**Calculated band gap, maximum zone-centre phonon frequency without LO shift and mean nearest-neighbour distance for crystals of space group Pnma that contain sulfur**

This table holds calculated values of the band gap, maximum zone-centre phonon frequency without LO shift and mean nearest-neighbour distance for 8 crystals of space group Pnma that contain sulfur. The calculations were done in the unnamed code at the r2SCAN level.

```
crystal  band gap (eV)  max. phonon at Γ, no LO shift (cm⁻¹)  mean nearest-neighbour distance (Å)
CuPS               0.0                                476.88                               2.1438
CuAsS2             0.4                                383.77                               2.2337
YCuS2              1.3                                371.72                               2.3834
BaZrS3             1.1                                369.05                               2.6586
LaLuS3             2.6                                349.60                               2.6859
CuSbS2             1.0                                340.53                               2.3276
ThS2               1.4                                333.75                               2.8509
SnS                1.2                                295.22                               2.6341
```

Among these crystals, LaLuS3 has the largest band gap, at 2.6 eV, and CuPS the smallest band gap, at 0.0 eV. There is a general tendency for the band gap to be larger in crystals whose mean nearest-neighbour distance is larger. Compare BaZrS3 with YCuS2. Although the mean nearest-neighbour distance of BaZrS3 (2.6586 Å) is larger than that of YCuS2 (2.3834 Å), the band gap of BaZrS3 (1.1 eV) is smaller than that of YCuS2 (1.3 eV).